### Titanium-doped crystals compared by substitution energy, change in volume per atom and distance to the site's neighbours

For 11 titanium-doped crystals, the substitution energy, change in volume per atom and distance to the site's neighbours were calculated with PBE, using the unnamed plane-wave code. The results are collected in the table that follows.

```
crystal   crystal structure                                                                defect  substitution energy (eV)  change in volume (%)  mean distance to neighbours (Å)
ZrSeF2               P4/mmm                                            Ti-doped, cell of 32 atoms                       1.3                 -2.02                           2.0142
Hf8C5                  R-3m                                            Ti-doped, cell of 26 atoms                       0.1                 -0.89                           2.1709
HfPtSi                 Pnma                                            Ti-doped, cell of 24 atoms                       0.3                 -0.89                           3.0253
Na3ScCl6             P2_1/c                                            Ti-doped, cell of 40 atoms                       2.3                 -0.64                           2.4491
TaNb3C3                 R3m  Ti-doped, +1.5% biaxial strain in the (0001) plane, cell of 28 atoms                      -0.1                 -0.30                           2.1488
Ta2NbGe6               C222                                            Ti-doped, cell of 36 atoms                      -0.7                 -0.18                           2.7948
TaNb3Sb4                 Cm                                            Ti-doped, cell of 32 atoms                      -0.5                 -0.12                           2.7950
NaBi                 P4/mmm                                            Ti-doped, cell of 32 atoms                       0.8                  0.22                           3.3203
Al2AsP                P-4m2                                            Ti-doped, cell of 32 atoms                       0.9                  0.65                           2.4469
HfV2            cubic Laves                                            Ti-doped, cell of 24 atoms                       0.3                  1.23                           2.7311
V2ZnO6                   C2                                            Ti-doped, cell of 36 atoms                       0.6                  2.32                           1.7821
```

The substitution energy does not appear to follow the distance to the site's neighbours in any recognisable way here. Ti-doped Na3ScCl6 and Ti-doped Al2AsP have nearly the same distance to the site's neighbours, 2.4491 Å and 2.4469 Å, but clearly different substitution energies: 2.3 eV and 0.9 eV. Of all the entries, Ti-doped Na3ScCl6 shows the highest substitution energy and Ti-doped Ta2NbGe6 the lowest: 2.3 eV against -0.7 eV. Only neutral defects are treated, and the energies assume that atoms are exchanged with the pure elements.